**Crystals that contain antimony: minimum direct gap and effective hole mass**

This brief covers 8 crystals that contain antimony. The minimum direct gap and effective hole mass in the table come from my PBE+D4 calculations in CP2K. Structures had been relaxed with PBE prior to these runs. The mean atomic mass needs no calculation. It is fixed by the formula.

```
crystal           mean atomic mass (u)  minimum direct gap (eV)  hole mass (mₑ)
Au2BiSbSe4 (Cc)                  130.1                    0.981            1.52
Au2BiSbS4 (Cc)                   106.6                    1.591            0.64
Al4SbAs2P (Pmm2)                  51.3                    0.835            0.35
Al5Sb2As3 (Imm2)                  60.3                    0.844            0.32
Al6SbAsP4 (Cm)                    40.2                    0.801            0.28
B4SbAs2P (Pmm2)                   43.2                    0.830            0.26
Al4SbAsP2 (Cm)                    45.8                    0.973            0.25
Al2InSb3 (P3m1)                   89.0                    0.489            0.09
```

- Of all entries, Au2BiSbS4 shows the largest minimum direct gap, 1.591 eV. At the other end is Al2InSb3, with 0.489 eV.
- I see a tendency for a larger effective hole mass to go with a larger minimum direct gap. It is not without exceptions.
- Compare Al4SbAs2P with Al4SbAsP2: Al4SbAs2P has the larger effective hole mass (0.35 mₑ versus 0.25 mₑ), but a minimum direct gap (0.835 eV) that is smaller than that of Al4SbAsP2 (0.973 eV).
- For the 5 entries that contain aluminium, the mean minimum direct gap comes to 0.788 eV. For the others it is 1.134 eV.